Crystals with the bcc structure: Fermi velocity and density of states near the Fermi level

The table below lists the Fermi velocity and density of states near the Fermi level of 10 crystals with the bcc structure. I calculated all values with AM05 in Elk. For the structures themselves I relied on a prior relaxation with PBE.

```
crystal,mean Fermi velocity (×10⁵ m/s),DOS within 0.2 eV of the Fermi level (states/eV per atom)
Ti,2.98,2.30
Nb,5.58,1.52
Ta,5.90,1.34
Rb,7.38,0.90
K,8.34,0.75
Mo,7.81,0.63
In,14.24,0.49
Li,8.35,0.48
W,8.01,0.46
Ag,13.56,0.29
```

As a rule, where the Fermi velocity is higher, the density of states near the Fermi level is lower. Compare In with W: with Fermi velocity values of 14.24 ×10⁵ m/s and 8.01 ×10⁵ m/s, the Fermi velocity of In is higher. Its density of states near the Fermi level, however, is higher, at 0.49 states/eV per atom against 0.46 states/eV per atom. No crystal in the table has a density of states near the Fermi level above that of Ti (2.30 states/eV per atom) or below that of Ag (0.29 states/eV per atom).